I calculated the density, minimum optical phonon frequency and maximum zone-centre phonon frequency without LO shift of 8 crystals that contain gallium with PET-OMAD-S in UPET 0.3.1, and the table below lists the results. Mean atomic masses follow from the formulas alone.

| crystal | structure | mean atomic mass (u) | density (g/cm³) | min. optical phonon at Γ (cm⁻¹) | max. phonon at Γ, no LO shift (cm⁻¹) |
|---|---|---|---|---|---|
| TiGa2Ag | P4/mmm | 74 | 7.87 | 108.6 | 242.1 |
| Ga2SbP | R3m | 73 | 5.03 | 56.5 | 338.0 |
| GaBSbAs | P3m1 | 69 | 5.88 | 29.3 | 683.0 |
| VGaFe2 | Heusler | 58 | 8.58 | 221.1 | 296.0 |
| Ga8SbP5N2 | R3m | 54 | 4.79 | 30.1 | 595.2 |
| ScGaInN3 | Cm | 45 | 5.52 | 88.7 | 661.2 |
| Ga3In2B3N8 | Pm | 36 | 6.02 | -167.7 | 970.2 |
| AlGa2BN4 | P3m1 | 29 | 4.94 | 112.0 | 1096.7 |

I get the lowest maximum zone-centre phonon frequency without LO shift for TiGa2Ag (242.1 cm⁻¹) and the highest maximum zone-centre phonon frequency without LO shift for AlGa2BN4 (1096.7 cm⁻¹). Crystals with a higher maximum zone-centre phonon frequency without LO shift mostly have a lower mean atomic mass, though not in every case. GaBSbAs and Ga8SbP5N2 do not fit the trend: maximum zone-centre phonon frequency without LO shift 683.0 cm⁻¹ against 595.2 cm⁻¹, yet mean atomic mass 69 u against 54 u, so the mean atomic mass of GaBSbAs is higher. Taking only the 3 crystals that contain boron, I get a mean maximum zone-centre phonon frequency without LO shift of 916.6 cm⁻¹. The others give 426.5 cm⁻¹.

Negative values in this phonon table are imaginary frequencies. If a structure has one, I take it that the structure is not stable as it stands here.